**Results for crystals of space group P-6m2 that contain carbon: elastic constant C44, maximum zone-centre phonon frequency without LO shift and lattice parameter a**

For 19 crystals of space group P-6m2 that contain carbon, the elastic constant C44, maximum zone-centre phonon frequency without LO shift and lattice parameter a come from calculations with PBEsol in the unnamed plane-wave code. The table collects them.

| crystal | C44 (GPa) | max. phonon at Γ, no LO shift (cm⁻¹) | a (Å) |
|---|---|---|---|
| Ta4NbC5 | 78.88 | 683.97 | 3.025 |
| Mo2AlC | 167.78 | 663.65 | 2.890 |
| VTl2CS | 16.01 | 471.29 | 3.465 |
| NaIn2TlC2 | 13.21 | 513.86 | 3.720 |
| ZrNbRuC | 55.92 | 597.23 | 3.112 |
| Ta2W3C5 | 216.84 | 733.92 | 2.942 |
| ZrAlWC | 124.26 | 656.64 | 3.129 |
| TaNb2CN2 | 179.24 | 674.99 | 2.962 |
| NbAlWC | 155.24 | 671.60 | 3.043 |
| TaMo2CN2 | 222.12 | 683.16 | 2.893 |
| LiIn2TlC2 | 12.13 | 1384.00 | 3.532 |
| TaNbRuC | 67.91 | 657.41 | 3.044 |
| TiAlWC | 138.35 | 707.43 | 3.000 |
| NbAlMoC | 150.02 | 656.47 | 3.051 |
| W3Mo2C5 | 303.16 | 745.07 | 2.896 |
| ZrVC2 | 131.00 | 765.84 | 3.672 |
| HfAlWC | 135.62 | 672.53 | 3.106 |
| TaWCN | 250.50 | 742.69 | 2.918 |
| Nb2MoCN2 | 201.46 | 694.49 | 2.932 |

The elastic constant C44 is highest for W3Mo2C5 (303.16 GPa) and lowest for LiIn2TlC2 (12.13 GPa). The elastic constant C44 and the lattice parameter a tend to move in opposite directions. A higher elastic constant C44 usually comes with a smaller lattice parameter a. ZrVC2 and ZrNbRuC go against this. ZrVC2 has a higher elastic constant C44 (131.00 GPa against 55.92 GPa), yet its lattice parameter a is larger (3.672 Å against 3.112 Å). The series TiAlWC 138.35 GPa, ZrAlWC 124.26 GPa, HfAlWC 135.62 GPa replaces one element by the next one down its group. The elastic constant C44 neither rises nor falls all the way.